For 11 crystals of space group I-4, the elastic constant C13 and elastic constant C12 were calculated with PET-MAD-S 1.6 using UPET, and the results are collected in the following table. The mean atomic mass is derived from the composition given by the formula, not from any calculation.

| crystal | mean atomic mass (u) | C13 (GPa) | C12 (GPa) |
|---|---|---|---|
| HfSi5N8 | 30.8 | 189.92 | 246.2 |
| ZnCdPb2As4 | 111.5 | 42.78 | 42.0 |
| Ga5Sb4N | 85.0 | 42.83 | 34.1 |
| MgAg2GeTe4 | 102.9 | 36.54 | 37.8 |
| ZrSi5N8 | 24.6 | 189.79 | 299.2 |
| VAlSn2O8 | 36.9 | 124.61 | 180.6 |
| MgCu2GeTe4 | 91.8 | 41.08 | 40.4 |
| Li2GePbSe4 | 76.2 | 25.77 | 23.5 |
| NbZn2BAs4 | 66.8 | 65.69 | 60.4 |
| TiSi5N8 | 21.5 | 188.52 | 225.5 |
| MgGePb2N4 | 70.9 | 99.30 | 91.3 |

The highest elastic constant C13 in the table belongs to HfSi5N8 (189.92 GPa), while Li2GePbSe4 has the lowest (25.77 GPa). In general, the elastic constant C13 is higher where the elastic constant C12 is higher, with some exceptions. Not every pair follows this rule. With 40.4 GPa against 34.1 GPa, MgCu2GeTe4 has a higher elastic constant C12 than Ga5Sb4N, but its elastic constant C13 is lower: 41.08 GPa compared with 42.83 GPa. The series TiSi5N8 188.52 GPa, ZrSi5N8 189.79 GPa, HfSi5N8 189.92 GPa differs only in one element, taken from successive rows of the same group, and its elastic constant C13 increases throughout. The mean elastic constant C13 is 189.41 GPa among the 3 crystals that contain silicon and 59.82 GPa among those that do not.